Crystals of four elements and their densities of states near the Fermi level

AM05 calculations performed in VASP provide the densities of states near the Fermi level of the 7 crystals of four elements collected here. The crystal structures used here had previously been relaxed with PBEsol. The mean atomic mass listed in the table is obtained from the formula and does not depend on the calculations.

| crystal | DOS within 0.2 eV of the Fermi level (states/eV per atom) | mean atomic mass (u) |
|---|---|---|
| ZrHf2MoPb2 (Immm) | 0.52 | 160 |
| HfTiW2Mo2 (Imm2) | 0.49 | 131 |
| PtIrSiGe (Pm) | 0.15 | 122 |
| Hf2TaMoSi4 (Pmm2) | 0.43 | 93 |
| HfNiSiGe (Pmn2_1) | 0.33 | 84 |
| W2MoSi4Ge2 (Cm) | 0.12 | 80 |
| AlSb4As3P2 (I-4m2) | 0.39 | 80 |

The highest density of states near the Fermi level in the table belongs to ZrHf2MoPb2 (0.52 states/eV per atom), the lowest density of states near the Fermi level to W2MoSi4Ge2 (0.12 states/eV per atom). A higher density of states near the Fermi level is, for most entries, accompanied by a higher mean atomic mass. The trend does not hold for AlSb4As3P2 and PtIrSiGe. Although the density of states near the Fermi level of AlSb4As3P2, 0.39 states/eV per atom, is higher than that of PtIrSiGe, 0.15 states/eV per atom, the mean atomic mass of AlSb4As3P2 (80 u) is lower than that of PtIrSiGe (122 u). For the crystals that contain germanium, 3 in number, the density of states near the Fermi level averages 0.20 states/eV per atom. The others average 0.46 states/eV per atom.